**Calculated Debye temperature and shear modulus of crystals of two elements**

What follows is a table of 18 crystals of two elements. The Debye temperature and shear modulus given for each were calculated in VASP with PBE.

```
crystal,elastic Debye temperature (K),shear modulus (GPa)
YN (NiAs type),521.98,86
BaS2 (C2/c),207.36,14
BeTe (zinc blende),330.10,40
Lu2O3 (R-3),387.72,75
CrW (Cmmm),421.65,131
HgO (zinc blende),93.80,5
GeO2 (P3_221),341.75,26
MgAl (R-3m),438.06,28
AgMo3 (Cmmm),273.91,43
Zr8O13 (R-3),469.71,60
AgW3 (P2/m),274.45,72
AlIn (R-3m),121.02,5
Hf6C5 (C2/m),489.28,158
Si3P4 (P6_3),459.31,34
RbF (P6_3/mmc),151.99,6
CrW3 (Fm-3m),383.69,135
Rh3Ge (Cu3Au type),320.80,60
SrCl2 (Pnnm),178.48,8
```

The highest Debye temperature in the table belongs to YN (521.98 K), the lowest to HgO (93.80 K). As a broad tendency, the crystals with the higher shear modulus are also those with the higher Debye temperature, but the tendency admits exceptions. Exceptions exist, and AgW3 and MgAl provide one. Although AgW3 has the higher shear modulus of the two, 72 GPa against 28 GPa, its Debye temperature of 274.45 K is lower than that of MgAl, 438.06 K. The same kind of exception appears when CrW3 is set beside Zr8O13. Here CrW3 has the higher shear modulus (135 GPa, compared with 60 GPa), and yet its Debye temperature is lower (383.69 K, compared with 469.71 K).